Using Quantum ESPRESSO 7.5 with vdW-DF3-opt2, we obtained the density, mean nearest-neighbour distance and formation energy of 14 crystals that contain indium, listed in the table below.

```
crystal         structure  density (g/cm³)  mean nearest-neighbour distance (Å)  formation energy (eV/atom)
Al3Ga2InP6           P3m1              3.4                                 2.39                     -0.4664
LiInSeS        I2_12_12_1              4.0                                 2.47                     -0.9551
Al3Ga2InAs6          P3m1              4.5                                 2.49                     -0.3594
Al3Ga2InSb6          P3m1              4.9                                 2.69                     -0.1227
Al3Ga2InN6           P3m1              5.0                                 1.93                     -0.9361
Ga2In4As3P3          P3m1              5.0                                 2.50                     -0.2134
GaInCdSiAs4           I-4              5.2                                 2.47                     -0.1631
In2CdSiAs4          I-42m              5.2                                 2.49                     -0.1343
Ga2In4Sb3As3         P3m1              5.4                                 2.65                     -0.1137
InSb             wurtzite              5.5                                 2.84                     -0.0636
In4CuAgAs2Te4        C222              5.7                                 2.64                     -0.1934
Ga2In4As3N3          P3m1              6.0                                 2.23                      0.0335
Ti2In            P6_3/mmc              6.4                                 2.76                     -0.1273
InAuSn             I4/mmm             10.2                                 2.86                     -0.0874
```

The formation energy is highest for Ga2In4As3N3 at 0.0335 eV/atom and lowest for LiInSeS at -0.9551 eV/atom. Crystals with a higher density mostly have a higher formation energy as well. In4CuAgAs2Te4 and Al3Ga2InSb6 go against this tendency. In4CuAgAs2Te4 has the higher density (5.7 g/cm³ against 4.9 g/cm³), yet its formation energy, -0.1934 eV/atom, is lower than that of Al3Ga2InSb6, -0.1227 eV/atom. The mean formation energy is -0.4712 eV/atom for the 4 crystals that contain aluminium and -0.2018 eV/atom for the remaining ones.